Mean nearest-neighbour distance and density for crystals of four elements

This table holds calculated mean nearest-neighbour distance and density for 8 crystals of four elements. The method was PBE, and the program was VASP 6.6.1. Mean atomic mass comes from the formula, not from the calculations.

```
crystal	structure	mean atomic mass (u)	mean nearest-neighbour distance (Å)	density (g/cm³)
Sr2RuBiO6	P4/mmm	58.13	2.19	6.525
Y2Sc3InP6	Cm	51.11	2.70	4.112
HfSiSnO6	P222_1	46.81	1.77	3.807
Na2ZnGeO4	C2/m	31.00	2.07	4.764
Sc2TaNbO8	Cm	40.98	1.96	5.208
TiCdNiCu	P4mm	70.63	2.61	7.743
La3Al2BiO9	P4/mmm	54.91	2.10	6.843
TiZnBi2O6	P4/mmm	62.72	2.09	8.406
```

The density spans from 3.807 g/cm³ for HfSiSnO6 to 8.406 g/cm³ for TiZnBi2O6. A higher mean atomic mass usually goes with a higher density in this table. Compare Y2Sc3InP6 and Sc2TaNbO8. Y2Sc3InP6 has the higher mean atomic mass, 51.11 u against 40.98 u. Its density, 4.112 g/cm³, is still lower than the 5.208 g/cm³ of Sc2TaNbO8. The volume per atom is 20.64 Å³ for Y2Sc3InP6 and 13.07 Å³ for Sc2TaNbO8. The extra room outweighs the heavier atoms. That is why Y2Sc3InP6 is the less dense crystal. Split the table by whether the crystals contain bismuth. The 3 that do have a mean density of 7.258 g/cm³. The others have 5.127 g/cm³.